# A look at effective electron mass, density and formation energy in crystals of space group Pmm2 that contain arsenic

Here are 15 crystals of space group Pmm2 that contain arsenic, with their effective electron mass, density and formation energy as calculated with PBEsol using VASP.

<table>
<tr><th>crystal</th><th>electron mass (mₑ)</th><th>density (g/cm³)</th><th>formation energy (eV/atom)</th></tr>
<tr><td>B4SbAsP2</td><td>0.297</td><td>4.64</td><td>-0.05</td></tr>
<tr><td>Al3GaSb2As2</td><td>0.078</td><td>4.36</td><td>-0.22</td></tr>
<tr><td>Al2In2SbAs3</td><td>0.043</td><td>4.86</td><td>-0.23</td></tr>
<tr><td>Al5BAs6</td><td>0.321</td><td>3.88</td><td>-0.28</td></tr>
<tr><td>Al2Ga2SbAs3</td><td>0.130</td><td>4.62</td><td>-0.29</td></tr>
<tr><td>B3AsP2</td><td>0.301</td><td>3.84</td><td>-0.29</td></tr>
<tr><td>AlGaIn2As2P2</td><td>0.063</td><td>4.66</td><td>-0.29</td></tr>
<tr><td>Al3GaSbAs3</td><td>0.111</td><td>4.23</td><td>-0.30</td></tr>
<tr><td>AlGaInAs3</td><td>0.037</td><td>4.92</td><td>-0.30</td></tr>
<tr><td>AlGa5As6</td><td>0.039</td><td>5.02</td><td>-0.33</td></tr>
<tr><td>Ga3AlAs4</td><td>0.048</td><td>4.89</td><td>-0.34</td></tr>
<tr><td>Al4SbAs2P</td><td>0.268</td><td>3.59</td><td>-0.35</td></tr>
<tr><td>Al4As3P</td><td>0.300</td><td>3.39</td><td>-0.46</td></tr>
<tr><td>CaCdAsI</td><td>0.210</td><td>3.95</td><td>-0.72</td></tr>
<tr><td>Ca2Mg2As2IBr</td><td>0.199</td><td>2.98</td><td>-0.97</td></tr>
</table>

AlGa5As6 tops the list for density with 5.02 g/cm³, while Ca2Mg2As2IBr comes last with 2.98 g/cm³. Where the effective electron mass is larger, the density is mostly lower.

Al5BAs6 and Ca2Mg2As2IBr go against this tendency. Al5BAs6 has the larger effective electron mass (0.321 mₑ against 0.199 mₑ), yet its density is higher than that of Ca2Mg2As2IBr: 3.88 g/cm³ compared with 2.98 g/cm³. B4SbAsP2 and Al3GaSbAs3 break the pattern too: B4SbAsP2 has the larger effective electron mass of the two (0.297 mₑ against 0.111 mₑ), yet its density of 4.64 g/cm³ is higher than the 4.23 g/cm³ of Al3GaSbAs3. The 7 crystals that contain gallium have a mean density of 4.67 g/cm³, the others one of 3.89 g/cm³.